The table lists density, shear modulus and mean nearest-neighbour distance for 8 crystals that contain titanium, all calculated at the SevenNet-l3i5 level with SevenNet 0.13.0.

| crystal | structure | density (g/cm³) | shear modulus (GPa) | mean nearest-neighbour distance (Å) |
|---|---|---|---|---|
| Ti2TaNb2N5 | C2/m | 8.5 | 97.3 | 2.14 |
| ZrHfTi2VN5 | Imm2 | 7.7 | 113.0 | 2.15 |
| TiCrCoNiSb2 | R3m | 7.4 | 43.8 | 2.52 |
| TiVSi2Ge2 | P2 | 5.8 | 63.6 | 2.53 |
| Ti4Cr3N7 | C2/m | 5.6 | 84.8 | 2.06 |
| Ti2Ni | antifluorite | 5.2 | 12.3 | 2.52 |
| Ti4P2C | P-62m | 4.6 | 77.8 | 2.24 |
| Rb2KTi3P3Br6 | P-62m | 3.4 | 9.7 | 2.68 |

At 113.0 GPa, the shear modulus of ZrHfTi2VN5 is the highest in the set, while Rb2KTi3P3Br6 sits at the bottom with 9.7 GPa. The shear modulus mostly runs against the mean nearest-neighbour distance here, with some exceptions. Compare ZrHfTi2VN5 with Ti4Cr3N7. The mean nearest-neighbour distance of ZrHfTi2VN5 is 2.15 Å, that of Ti4Cr3N7 2.06 Å, and yet the shear modulus of ZrHfTi2VN5 (113.0 GPa) is higher than that of Ti4Cr3N7 (84.8 GPa). These calculations say nothing about whether every crystal here can be made. Several may exist only on paper.